Table of band gap, mean nearest-neighbour distance, effective electron mass and density for crystals that contain aluminium

For 15 crystals that contain aluminium, the band gap, mean nearest-neighbour distance, effective electron mass and density were calculated with HSE06. The program used was VASP. The table below shows the results.

\begin{tabular}{lrrrrr}
\hline
crystal & structure & band gap (eV) & mean nearest-neighbour distance (Å) & electron mass (mₑ) & density (g/cm³) \\
\hline
Al2Ga2Sb3P & Cmm2 & 0.8 & 2.515 & 0.16 & 4.58 \\
AlAgHg2S4 & I-42m & 1.6 & 2.379 & 0.16 & 5.83 \\
AlGa3Sb3P & R3m & 0.7 & 2.513 & 0.16 & 4.93 \\
Mg2AlCuTe4 & I-42m & 2.5 & 2.673 & 0.17 & 4.41 \\
AlAgSeS & I2\_12\_12\_1 & 2.7 & 2.378 & 0.20 & 4.44 \\
ZnAlCdAgS4 & I-4 & 2.7 & 2.346 & 0.21 & 4.17 \\
NaAlSe2 & I-42d & 3.7 & 2.517 & 0.23 & 3.27 \\
Mg2AlAgS4 & I-42m & 3.6 & 2.345 & 0.25 & 2.94 \\
AlGaTl2Se4 & I-42m & 1.1 & 2.618 & 0.30 & 6.36 \\
Al3InP4 & Amm2 & 2.1 & 2.386 & 0.32 & 3.06 \\
AlBN2 & R3m & 4.5 & 1.638 & 0.40 & 3.36 \\
LaLuAl2O6 & P4/mmm & 4.7 & 2.000 & 0.45 & 7.49 \\
LaAlO3 & R-3c & 5.5 & 2.019 & 0.61 & 6.56 \\
Ba2TaAlO6 & Fm-3m & 5.2 & 2.145 & 0.84 & 7.63 \\
MgZrAlIr & F-43m & 1.5 & 2.773 & 1.14 & 8.47 \\
\hline
\end{tabular}

- The table shows a tendency for the band gap to decrease as the mean nearest-neighbour distance increases. Some crystals do not fit this tendency.
- Mg2AlCuTe4 and AlGa3Sb3P do not follow this tendency. Mg2AlCuTe4 has the larger mean nearest-neighbour distance (2.673 Å against 2.513 Å), but its band gap is larger (2.5 eV against 0.7 eV).
- For AlGa3Sb3P and NaAlSe2, the mean nearest-neighbour distance is 2.513 Å and 2.517 Å, respectively, which is nearly the same. The band gap is 0.7 eV and 3.7 eV, which is clearly different.